# Calculated values of surface energy, density of states near the Fermi level and work function for films that contain molybdenum

We calculated the surface energy, density of states near the Fermi level and work function of 10 films that contain molybdenum with PBEsol, using Quantum ESPRESSO, and collect the results in the table below.

| crystal | crystal structure | film | surface energy (J/m²) | DOS within 0.2 eV of the Fermi level (states/eV per atom) | work function (eV) |
|---|---|---|---|---|---|
| TaMo4(0001) | R-3m | 4.6 Å | 3.2 | 1.172 | 3.9 |
| WMo2Si6(010) | Immm | 7.8 Å | 2.7 | 0.525 | 4.5 |
| RhMo(11-20) | WC type | 4.1 Å | 3.0 | 1.507 | 4.6 |
| VMo2Si5Ge(010) | Cm | 4.5 Å | 2.2 | 0.656 | 4.6 |
| Ni3Mo2P(10-10) | P6_3/mmc | 4.1 Å | 2.9 | 1.230 | 4.6 |
| WMoSi2(10-10) | P-3m1 | 5.4 Å | 2.3 | 0.839 | 4.6 |
| NiMo3(111) | Cu3Au type | 4.4 Å | 2.8 | 1.107 | 4.6 |
| NiMoSi(110) | half-Heusler | 5.9 Å | 2.0 | 0.827 | 4.8 |
| W2MoSi6(110) | Fmmm | 7.8 Å | 2.8 | 0.435 | 4.9 |
| Ni2Mo(001) | Immm | 7.6 Å | 2.9 | 1.188 | 5.3 |

Of all entries, the density of states near the Fermi level is highest for RhMo(11-20), at 1.507 states/eV per atom, and lowest for W2MoSi6(110), at 0.435 states/eV per atom. A higher density of states near the Fermi level is, for most of the crystals, accompanied by a higher surface energy. This trend is not without exceptions. NiMoSi(110) has a higher density of states near the Fermi level than W2MoSi6(110) (0.827 states/eV per atom against 0.435 states/eV per atom), yet its surface energy is lower (2.0 J/m² against 2.8 J/m²). The mean density of states near the Fermi level is 0.656 states/eV per atom among the 5 crystals that contain silicon and 1.241 states/eV per atom among the remaining ones.